Each row gives one of 10 point defects in crystals that contain titanium. The columns hold the distance to the site's neighbours, substitution energy and change in volume per atom, as calculated with PBEsol in the unnamed code.

| crystal | crystal structure | defect | mean distance to neighbours (Å) | substitution energy (eV) | change in volume (%) |
|---|---|---|---|---|---|
| Ti2Sn | P6_3/mmc | Nb-doped, cell of 36 atoms | 3.005 | 0.2 | 0.1 |
| Ti | P6/mmm | Sc-doped, cell of 36 atoms | 2.978 | 0.2 | 0.9 |
| Ti3Ga | P6_3/mmc | W-doped, cell of 24 atoms | 2.804 | 0.5 | -0.4 |
| TiTaSi4 | Amm2 | Zr-doped, cell of 30 atoms | 2.707 | 0.0 | 1.8 |
| TiTa2Si2 | P4/mbm | Ge-doped, cell of 30 atoms | 2.618 | 0.6 | 0.5 |
| HfTiIr2Si4 | Pm | Co-doped, cell of 32 atoms | 2.566 | 0.6 | -0.7 |
| ZrTi4N5 | C2/m | Mo-doped, cell of 30 atoms | 2.180 | 2.9 | 0.3 |
| Ti4O5 | I4/m | Nb-doped, cell of 36 atoms | 2.132 | 1.9 | 0.9 |
| Ti2NbN3 | I4/mmm | W-doped, cell of 30 atoms | 2.123 | 2.1 | -0.5 |
| HfTiO4 | F-43m | Er-doped, cell of 24 atoms | 2.042 | 3.2 | 2.2 |

Crystals with a higher substitution energy mostly have a smaller distance to the site's neighbours. The tendency has exceptions. Compare Nb-doped Ti2Sn with Zr-doped TiTaSi4. The substitution energy of Nb-doped Ti2Sn is higher, at 0.2 eV versus 0.0 eV. Its distance to the site's neighbours, at 3.005 Å versus 2.707 Å, is larger all the same. The 3 crystals that contain silicon have a mean substitution energy of 0.4 eV. The others have a mean of 1.6 eV. Only neutral defects are considered. Their energies assume exchange of atoms with the pure elements.